For 17 crystals that contain sulfur, the table gives the minimum direct gap, formation energy and volume per atom. The values come from calculations with revPBE+D3(BJ), carried out in CP2K 2026.2. The mean atomic mass is not a result of the calculations. It follows directly from the formula.

| crystal | structure | minimum direct gap (eV) | formation energy (eV/atom) | mean atomic mass (u) | volume per atom (Å³) |
|---|---|---|---|---|---|
| Cd2PbSe2S | I-4m2 | 1.1 | -0.4654 | 103.67 | 30.85 |
| Cd4Te2SeS | Pm | 0.2 | -0.4078 | 101.98 | 30.15 |
| Bi2Te2S | R3m | 0.5 | -0.3231 | 141.04 | 29.77 |
| Sb2Te2S | R3m | 0.3 | -0.1883 | 106.16 | 27.74 |
| Cd2HgSe2S | I-4m2 | 0.2 | -0.4600 | 102.57 | 27.48 |
| Cd3Hg2SeS4 | R3m | 0.2 | -0.4951 | 94.56 | 25.96 |
| CdS | zinc blende | 1.2 | -0.7195 | 72.23 | 24.97 |
| CdS | wurtzite | 1.3 | -0.7212 | 72.23 | 24.97 |
| Zn2Cd3SeS4 | R3m | 0.7 | -0.7202 | 67.52 | 23.17 |
| Ag5PS4I2 | Amm2 | 1.4 | -0.3018 | 79.36 | 22.96 |
| Zn5CdSeS5 | P3m1 | 1.4 | -0.8333 | 56.55 | 20.61 |
| AlInS3 | P6_3/mmc | 1.4 | -0.9002 | 47.60 | 20.04 |
| CdS | NiAs type | 0.8 | -0.6769 | 72.23 | 19.97 |
| CdS | rock salt | 2.0 | -0.7358 | 72.23 | 19.69 |
| MgCdS2 | P4/mmm | 1.7 | -1.1851 | 50.21 | 18.60 |
| AlGa2InS6 | R3 | 1.3 | -0.8663 | 47.36 | 18.49 |
| GaCuS2 | I-42d | 0.9 | -0.7145 | 49.35 | 18.22 |

Averaged over the 3 crystals that contain tellurium, the minimum direct gap is 0.3 eV. For the remaining crystals the mean is 1.1 eV. On the whole, the crystals with the larger minimum direct gap are those with the lower formation energy. One exception is Ag5PS4I2. Its minimum direct gap of 1.4 eV exceeds the 0.7 eV of Zn2Cd3SeS4, but its formation energy (-0.3018 eV/atom) is higher than that of Zn2Cd3SeS4 (-0.7202 eV/atom).

The calculations leave open whether each of these crystals can be made. Some exist only as proposals on paper.